### Computed maximum zone-centre phonon frequency without LO shift and volume per atom for crystals of three elements

Calculations with SevenNet 0.13.0 at the SevenNet-l3i5 level yielded the maximum zone-centre phonon frequency without LO shift and volume per atom reported below for 10 crystals of three elements.

| crystal | structure | max. phonon at Γ, no LO shift (cm⁻¹) | volume per atom (Å³) |
|---|---|---|---|
| TaPd3Rh5 | Imm2 | 189.73 | 15.051 |
| TiAlAs2 | P-4m2 | 279.08 | 24.325 |
| Ti3TaCo8 | R3m | 336.90 | 12.339 |
| Li2PdSe2 | Immm | 417.38 | 21.298 |
| La4Te3N2 | Pnnm | 466.60 | 30.601 |
| HfTiO2 | P-6 | 589.96 | 11.249 |
| Ta2NbC3 | C2/m | 644.63 | 11.315 |
| Sc2GaN3 | P-3m1 | 659.31 | 10.944 |
| B3AsP2 | Cmc2_1 | 729.31 | 12.405 |
| TaBO4 | I4_1/amd | 952.42 | 9.074 |

In general, a higher maximum zone-centre phonon frequency without LO shift goes along with a smaller volume per atom in this set. Not all pairs follow the trend. For La4Te3N2, the maximum zone-centre phonon frequency without LO shift is higher than for TaPd3Rh5 (466.60 cm⁻¹ against 189.73 cm⁻¹), while the volume per atom of La4Te3N2 (30.601 Å³) is larger than that of TaPd3Rh5 (15.051 Å³). A further exception concerns B3AsP2 and HfTiO2: although B3AsP2 has the higher maximum zone-centre phonon frequency without LO shift (729.31 cm⁻¹ against 589.96 cm⁻¹), its volume per atom of 12.405 Å³ is larger than the 11.249 Å³ found for HfTiO2. The volume per atom ranges from 9.074 Å³ for TaBO4 to 30.601 Å³ for La4Te3N2. For the 4 crystals that contain tantalum, the mean volume per atom amounts to 11.945 Å³, whereas the other crystals have a mean of 18.470 Å³.